Below are 7 films with (11-20) faces that contain phosphorus with their ionisation energy, surface energy and minimum direct gap, each calculated with PBE using Quantum ESPRESSO.

```
crystal            crystal structure   film  ionisation energy (eV)  surface energy (J/m²)  minimum direct gap (eV)
GaP(11-20)                      R-3m  3.9 Å                    5.02                   0.67                     0.86
Ga5As3P2(11-20)                  R3m  8.0 Å                    5.12                   0.60                     1.42
In5As4P(11-20)                   R3m  6.5 Å                    4.96                   0.50                     0.88
Ga2In2AsP3(11-20)                R3m  4.1 Å                    5.46                   0.41                     1.94
In5Sb2As2P(11-20)                R3m  8.9 Å                    4.81                   0.36                     0.78
Ga2SbP(11-20)                    R3m  4.1 Å                    5.19                   0.35                     1.62
K4BeAsP(11-20)                   R3m  5.7 Å                    1.99                   0.23                     0.52
```

Crystals with a higher ionisation energy mostly have a larger minimum direct gap. Compare GaP(11-20) and In5As4P(11-20): the ionisation energy is 5.02 eV against 4.96 eV, the minimum direct gap 0.86 eV against 0.88 eV, so GaP(11-20) combines a higher ionisation energy with a minimum direct gap that is smaller. The highest ionisation energy belongs to Ga2In2AsP3(11-20), the lowest to K4BeAsP(11-20). Mean ionisation energy: 5.20 eV for the 4 crystals that contain gallium, 3.92 eV for the rest.